Computed volume per atom and density for crystals of space group C2/m

Using r2SCAN in VASP 6.6.1, we computed the volume per atom and density of 9 crystals of space group C2/m. The table summarizes what came out. Note for newcomers: the mean atomic mass column comes from the chemical formula, not from the calculations.

```
crystal     mean atomic mass (u)  volume per atom (Å³)  density (g/cm³)
TiSiO4                        23                  9.99              3.9
Y2Ti2O7                       35                 14.77              3.9
Y4SiO8                        39                 13.66              4.8
Ge                            73                 23.77              5.1
Ti7C2N5                       31                  9.70              5.2
Ti2V2CN                       37                 11.71              5.3
BiS2                          91                 24.98              6.1
ScGaIn2N4                     50                 11.61              7.2
W3MoSi6Ge2                    80                 13.82              9.6
```

The table shows a positive tendency between mean atomic mass and volume per atom. A higher mean atomic mass mostly comes with a larger volume per atom. A counterexample: ScGaIn2N4 (mean atomic mass 50 u, volume per atom 11.61 Å³) and Y2Ti2O7 (mean atomic mass 35 u, volume per atom 14.77 Å³). The mean atomic mass of ScGaIn2N4 is higher, yet its volume per atom is smaller.